The minimum direct gaps of crystals of three elements

We calculated the minimum direct gaps of 11 crystals of three elements with rSCAN in VASP. The table reports the results. Before these calculations, the structures were relaxed with rev-vdW-DF2. The mean atomic mass is not a result of the calculations. It follows directly from the formula.

```
crystal   structure  mean atomic mass (u)  minimum direct gap (eV)
CdPbO2         P4mm                    88                    1.981
PbSnS2         P4mm                    98                    0.839
GeSn7O8          Cm                    64                    1.845
Sn2AsF       Pmn2_1                    83                    0.891
CdSnO2         P4mm                    66                    1.319
GePbO2       P4/nmm                    78                    1.889
GeSb2Se4        R3m                    90                    0.390
ZrSnS4         P3m1                    56                    1.842
SnSb2Te4       R-3m                   125                    0.205
MgGeO2       P4/nmm                    32                    2.529
Mo2Te3Se       P3m1                   109                    0.847
```

The minimum direct gap ranges from 0.205 eV for SnSb2Te4 to 2.529 eV for MgGeO2. Where the mean atomic mass is higher, the minimum direct gap is usually smaller.

One exception is CdPbO2. Its mean atomic mass of 88 u exceeds the 66 u of CdSnO2, but its minimum direct gap (1.981 eV) is larger than that of CdSnO2 (1.319 eV). The tendency also fails for GePbO2 and ZrSnS4. The mean atomic mass is higher for GePbO2 (78 u) than for ZrSnS4 (56 u). The minimum direct gap, by contrast, is larger for GePbO2 (1.889 eV) than for ZrSnS4 (1.842 eV). Averaged over the 5 crystals that contain oxygen, the minimum direct gap is 1.913 eV. For the remaining crystals the mean is 0.836 eV.